**Elastic constant C13, elastic constant C12 and maximum zone-centre phonon frequency without LO shift for a set of crystals that contain nickel**

Here we collect calculated values of the elastic constant C13, elastic constant C12 and maximum zone-centre phonon frequency without LO shift for 17 crystals that contain nickel. Every value comes from SevenNet-0 calculations run in SevenNet.

```
crystal       structure  C13 (GPa)  C12 (GPa)  max. phonon at Γ, no LO shift (cm⁻¹)
CoNi2Sn6          P-3m1      73.15      69.28                                   152
Ni2SeS             P3m1      66.02      73.05                                   351
Co2NiSn6          P-3m1      78.49      75.29                                   160
YAlNi4            P-6m2      97.04      98.51                                   380
Al6CoNiRu          P3m1     108.49     106.87                                   297
CoNi8            I4/mmm     191.51     123.91                                   284
CoNiPd2           P-6m2     112.06     126.07                                   256
NiRuSi4          P4/mmm     144.48     126.71                                   305
NiIrRuSi6          I4mm     159.31     132.15                                   333
In2Co2NiAu         P3m1      90.65     132.96                                   187
Co2Ni2RuSi10       R-3m     158.76     149.64                                   376
Ni3Si5As           P3m1     134.89     154.68                                   381
TiFeCoNi           P4mm     146.75     155.95                                   261
NbNi6Mo           P-6m2     155.27     184.74                                   259
Co3NiSiGe          P3m1     122.87     209.44                                   340
Fe2NiRu          P4/mmm     164.35     213.20                                   243
NiRu2             P-3m1     179.37     372.31                                   257
```

Of the crystals listed, NiRu2 has the highest elastic constant C12 (372.31 GPa) and CoNi2Sn6 the lowest (69.28 GPa). The elastic constant C13 and the elastic constant C12 tend to rise together: a higher elastic constant C13 mostly goes with a higher elastic constant C12. The trend does not hold for CoNi8 and Co3NiSiGe. Although the elastic constant C13 of CoNi8 is higher (191.51 GPa against 122.87 GPa), its elastic constant C12 of 123.91 GPa is lower than the 209.44 GPa of Co3NiSiGe.